# Crystals that contain germanium, formation energy and shear modulus

The table gives formation energy and shear modulus for 8 crystals that contain germanium, calculated with SevenNet-0+D3(BJ) in SevenNet. Whether every crystal here can actually be made is not shown by calculations of this kind. Some exist only on paper.

| crystal | structure | formation energy (eV/atom) | shear modulus (GPa) |
|---|---|---|---|
| Hf2SiGeO8 | Imm2 | -2.8290 | 93.65 |
| ZrHfGe2O8 | I-4m2 | -2.6368 | 80.93 |
| SiGeSn2O8 | Pm | -1.9443 | 104.24 |
| K2GePbO4 | C2 | -1.6812 | 14.19 |
| Zn2GeSnO6 | R3 | -1.6390 | 38.85 |
| MgGeBr6 | R3 | -1.1443 | 5.78 |
| Cd4Si3GeN8 | P1 | -0.5398 | 73.69 |
| GeSn2Se6 | C2/m | -0.3597 | 10.91 |

Shear modulus and formation energy tend to move in opposite directions in this table. Cd4Si3GeN8 and K2GePbO4 go against this tendency. The shear modulus of Cd4Si3GeN8 is 73.69 GPa and that of K2GePbO4 is 14.19 GPa, but the formation energy of Cd4Si3GeN8, -0.5398 eV/atom, is higher than that of K2GePbO4, -1.6812 eV/atom. At the ends of the formation energy range stand Hf2SiGeO8, with -2.8290 eV/atom, and GeSn2Se6, with -0.3597 eV/atom. Split by whether they contain oxygen, the crystals give mean formation energies of -2.1461 eV/atom for the 5 that do and -0.6813 eV/atom for the others.